Formation energy, density, band gap and mean nearest-neighbour distance of crystals that contain potassium: calculated values

The table below lists the formation energy, density, band gap and mean nearest-neighbour distance of 13 crystals that contain potassium, as they were calculated with r2SCAN in the unnamed plane-wave code.

\begin{tabular}{lrrrr}
\hline
crystal & formation energy (eV/atom) & density (g/cm³) & band gap (eV) & mean nearest-neighbour distance (Å) \\
\hline
Rb2KF3 (C2/c) & -2.89 & 3.5 & 6.5 & 2.724 \\
KCaCO3F (P-6m2) & -2.64 & 2.6 & 5.0 & 1.767 \\
KLiNb2O6 (R3) & -2.73 & 4.3 & 3.3 & 1.977 \\
KLaZr2O6 (Fm-3m) & -3.38 & 5.3 & 3.0 & 2.240 \\
KAuS (Cmcm) & -0.89 & 5.4 & 2.4 & 2.618 \\
K3MoBr6 (Fm-3m) & -1.56 & 3.2 & 2.4 & 2.920 \\
KFeBr4 (P4/mmm) & -1.11 & 3.2 & 0.9 & 2.748 \\
KCuSbO3 (Imm2) & -0.94 & 5.4 & 0.0 & 2.042 \\
KBaTa2O6 (Fm-3m) & -3.07 & 8.0 & 0.0 & 2.189 \\
KBi2 (cubic Laves) & -0.33 & 7.0 & 0.0 & 3.567 \\
KCd4As3 (R-3m) & -0.36 & 5.6 & 0.0 & 2.777 \\
KTi2FeO6 (P4/mmm) & -2.36 & 4.2 & 0.0 & 2.054 \\
KSrHf2O6 (P4/mmm) & -3.16 & 6.8 & 0.0 & 2.233 \\
\hline
\end{tabular}

The values of the density spanned the range between KCaCO3F, with 2.6 g/cm³, and KBaTa2O6, with 8.0 g/cm³. In most cases, a crystal with a higher density than another had a smaller band gap.

An exception was found in KLiNb2O6 and KFeBr4. Although the density was higher for KLiNb2O6 (4.3 g/cm³) than for KFeBr4 (3.2 g/cm³), the band gap of KLiNb2O6 was larger: 3.3 eV against 0.9 eV. The density of KLaZr2O6, 5.3 g/cm³, lay close to that of KCuSbO3, 5.4 g/cm³. Their band gap, on the other hand, was clearly different: 3.0 eV against 0.0 eV.